**Computed band gaps across crystals of space group Pnma**

For 12 crystals of space group Pnma, the band gaps were calculated with PBE, using Quantum ESPRESSO 7.5, and the results are collected in the table. All calculations start from structures that were relaxed earlier with PBEsol. Mean atomic masses were worked out from the formulas and do not depend on the method of calculation.

```
crystal  band gap (eV)  mean atomic mass (u)
SrH2             3.068                 29.88
CaH2             2.994                 14.03
LaInO3           2.946                 60.35
BaH2             2.692                 46.45
LiMgN            2.387                 15.08
CuAgS            0.408                 67.83
BiSbTe3          0.304                142.71
TiCoSi           0.000                 44.96
ZrSi             0.000                 59.65
WPO5             0.000                 42.12
TiSi             0.000                 37.98
CrB              0.000                 31.40
```

Replacing one element by the next in its group, as in CaH2 2.994 eV, SrH2 3.068 eV, BaH2 2.692 eV, changes the band gap without a consistent direction. Sorting by band gap does not put the mean atomic mass values into any recognisable order.